Crystals of space group Fm-3m that contain oxygen: band gaps from calculation

Using VASP 6.6.1 at the r2SCAN level, the band gaps were worked out for 10 crystals of space group Fm-3m that contain oxygen, as the table shows. The calculations started from structures that had already been relaxed with PBEsol. No calculation was needed for the mean atomic mass, which followed from each formula.

```
crystal    band gap (eV)  mean atomic mass (u)
Sr2HfSnO6          4.868                  56.8
Ba2LaAsO6          4.313                  58.4
Sr2HfPbO6          3.247                  65.7
Mg2ZrTiO6          1.877                  28.4
TaSn2BiO6          0.430                  72.3
Sr2TiReO6          0.000                  50.5
Ca2TiBiO6          0.000                  43.3
AlRuBi2O6          0.000                  64.2
TiPb2BiO6          0.000                  76.7
TiAlBi2O6          0.000                  58.9
```

Although the mean atomic mass of Ba2LaAsO6 (58.4 u) was close to that of TiAlBi2O6 (58.9 u), their band gaps differed markedly, at 4.313 eV and 0.000 eV. No clear link between the mean atomic mass and the band gap emerged from these values.